**Table of band gap and electronic permittivity for crystals that contain oxygen**

The band gap and electronic permittivity given here for 6 crystals that contain oxygen came from PBE calculations run in Quantum ESPRESSO. The crystal structures had been relaxed with PBEsol before these calculations. Unlike the other columns, the mean atomic mass came directly from the formula of each crystal.

| crystal | structure | band gap (eV) | electronic relative permittivity | mean atomic mass (u) |
|---|---|---|---|---|
| SiO2 | P3_221 | 5.846 | 2.46 | 20 |
| ZnBe3O4 | I-42m | 4.491 | 3.44 | 20 |
| HfSnO4 | Cmmm | 2.408 | 4.46 | 60 |
| BaCaZrHfO6 | F-43m | 3.518 | 4.61 | 54 |
| SrTiO3 | cubic perovskite | 1.901 | 6.23 | 37 |
| TiO2 | I4_1/amd | 2.149 | 6.59 | 27 |

A larger band gap tended to go with a lower electronic permittivity in this table. BaCaZrHfO6 and HfSnO4 did not fit this. The band gap of BaCaZrHfO6 was larger (3.518 eV against 2.408 eV), but its electronic permittivity, 4.61, was higher than the 4.46 of HfSnO4. The band gap ranged from 1.901 eV for SrTiO3 to 5.846 eV for SiO2.